The formation energy, density, Debye temperature and shear modulus of 7 crystals of space group P6_3/mmc are listed below. They were computed with SevenNet, using SevenNet-l3i5.

```
crystal	formation energy (eV/atom)	density (g/cm³)	elastic Debye temperature (K)	shear modulus (GPa)
NaBeAs	-0.406	3.09	347.90	24.45
AlInS3	-0.712	3.72	330.58	27.89
Ni3Pd	0.001	9.68	329.92	49.19
Ta2Al3Rh	-0.589	9.70	330.90	59.29
Ti3InN2	-1.343	6.19	518.43	82.44
Ti3AlN2	-1.430	4.58	669.30	97.66
Ti3GaN2	-1.451	5.62	607.85	97.68
```

The shear modulus of Ti3GaN2 is 97.68 GPa, the highest in the table. The shear modulus of NaBeAs is 24.45 GPa, the lowest. The table shows an inverse link. A higher shear modulus mostly comes with a lower formation energy. Ni3Pd and NaBeAs go against this tendency. The shear modulus of Ni3Pd is higher, 49.19 GPa against 24.45 GPa. Yet its formation energy is higher, 0.001 eV/atom against -0.406 eV/atom. Consider Ti3AlN2 97.66 GPa, Ti3GaN2 97.68 GPa, Ti3InN2 82.44 GPa. Only one element changes, going down its group. The shear modulus shows no steady trend. Among the crystals, 3 contain titanium. Their mean shear modulus is 92.59 GPa, against 40.20 GPa for the rest.